For 10 point defects in crystals that contain tungsten I calculated the density of states near the Fermi level and change in volume per atom with PBEsol, using VASP 6.6.1, and collected the results in the table below.

| crystal | crystal structure | defect | DOS within 0.4 eV of the Fermi level (states/eV per atom) | change in volume (%) |
|---|---|---|---|---|
| WSiC2 | P3m1 | 16.7% B | 0.34 | -2.8 |
| NbWSi3C5 | P3m1 | V-doped, cell of 40 atoms | 0.32 | -1.1 |
| W2B | I4/mcm | 12.5% C | 0.55 | -0.4 |
| PdIr2W | P-6m2 | 11.1% Au, +0.75% biaxial strain in the (0001) plane | 0.72 | 0.2 |
| Ir3W | P6_3/mmc | 25% Ta | 0.51 | 0.5 |
| TiRu5W4 | P4/mmm | 12.5% Ta | 0.88 | 0.6 |
| W3MoSi8 | Cmmm | 6.25% Ge | 0.14 | 0.7 |
| W7Mo | P-4m2 | 3.57% Zr | 0.46 | 0.8 |
| HfWO4 | Cmmm | In-doped, cell of 24 atoms | 0.45 | 1.7 |
| Nb2W3C2N3 | P3m1 | P-doped, cell of 40 atoms | 0.27 | 2.0 |

- If you compare the density of states near the Fermi level column with the change in volume per atom column, there is no clear pattern between them in this set.
- The 3 crystals that contain silicon have a mean change in volume per atom of -1.1 %, and the rest have a mean of 0.8 %.
- Of all the entries, WSiC2 with 16.7% B has the smallest change in volume per atom (-2.8 %), while P-doped Nb2W3C2N3 has the largest (2.0 %).